# Computed formation energy, effective hole mass, lattice parameter c and minimum direct gap of selected crystals of space group I-42d that contain oxygen

The following formation energy, effective hole mass, lattice parameter c and minimum direct gap of 10 crystals of space group I-42d that contain oxygen come from calculations I ran in VASP with PBEsol.

| crystal | formation energy (eV/atom) | hole mass (mₑ) | c (Å) | minimum direct gap (eV) |
|---|---|---|---|---|
| SrGeH2O4 | -1.9606 | 2.70 | 6.70 | 4.3 |
| MgZnO2 | -2.0903 | 0.97 | 9.19 | 1.9 |
| BeSnO2 | -1.7072 | 0.59 | 7.08 | 0.8 |
| Mg2TiO4 | -2.9014 | 2.52 | 6.95 | 4.3 |
| Al2CO | -1.2746 | 1.27 | 9.21 | 2.2 |
| CaGeH2O4 | -1.9521 | 2.57 | 6.48 | 4.3 |
| MgCdO2 | -1.8547 | 0.82 | 9.47 | 1.1 |
| CaBeO2 | -2.7831 | 1.26 | 6.39 | 4.9 |
| ZnBeO2 | -2.1298 | 1.02 | 7.95 | 2.7 |
| Zn2SiO4 | -2.0970 | 2.72 | 6.44 | 2.8 |

Where the minimum direct gap is larger, the lattice parameter c tends to be smaller. Al2CO goes against this. Its minimum direct gap is larger than that of BeSnO2 (2.2 eV against 0.8 eV), yet its lattice parameter c is larger (9.21 Å against 7.08 Å). I see the same kind of exception when comparing SrGeH2O4 with Zn2SiO4. The minimum direct gap of SrGeH2O4 is larger, 4.3 eV against 2.8 eV, yet the lattice parameter c of SrGeH2O4 is larger, 6.70 Å against 6.44 Å for Zn2SiO4. I find the largest value of minimum direct gap for CaBeO2, 4.9 eV, and the smallest for BeSnO2, 0.8 eV.